## Mean nearest-neighbour distance, band gap and c-axis lattice thermal conductivity at 300 K of crystals that contain aluminium

This table lists the mean nearest-neighbour distance, band gap and c-axis lattice thermal conductivity at 300 K of 16 crystals that contain aluminium. All values were calculated with PBEsol in Quantum ESPRESSO.

```
crystal,structure,mean nearest-neighbour distance (Å),band gap (eV),c-axis lattice thermal conductivity at 300 K (W/(m K))
AlBO3,R-3c,1.49,5.8,37.8
CsAlC2O6,R-3,1.52,4.6,1.4
AlB3N4,P6_3mc,1.62,4.8,96.4
AlB2N3,I-4m2,1.65,3.0,131.9
Al3BN4,P6_3mc,1.70,3.4,107.8
LiAlO2,P4_12_12,1.81,4.6,19.4
ScAl3N4,P3m1,1.92,3.0,43.6
NbAlO4,I-4m2,1.93,1.8,9.2
Al2GaN3,P4/nmm,2.02,2.3,14.3
GaAlN2,P4/nmm,2.03,2.0,13.8
NaAlO2,R-3m,2.04,4.9,11.5
AlB2AsP2,I-4m2,2.08,0.4,66.8
Ga3AlN4,R-3m,2.08,1.3,7.1
Al2BAs3,I-4m2,2.30,0.7,26.2
AlSiP,R3m,2.33,1.0,57.8
AlSb,P4_2/mnm,2.65,0.7,16.2
```

The c-axis lattice thermal conductivity at 300 K ranges from 1.4 W/(m K) for CsAlC2O6 to 131.9 W/(m K) for AlB2N3. In this table the c-axis lattice thermal conductivity at 300 K and the mean nearest-neighbour distance show no clear relation. Averaging the c-axis lattice thermal conductivity at 300 K over the 6 crystals that contain boron gives 77.8 W/(m K). The same average over the other crystals gives 19.4 W/(m K).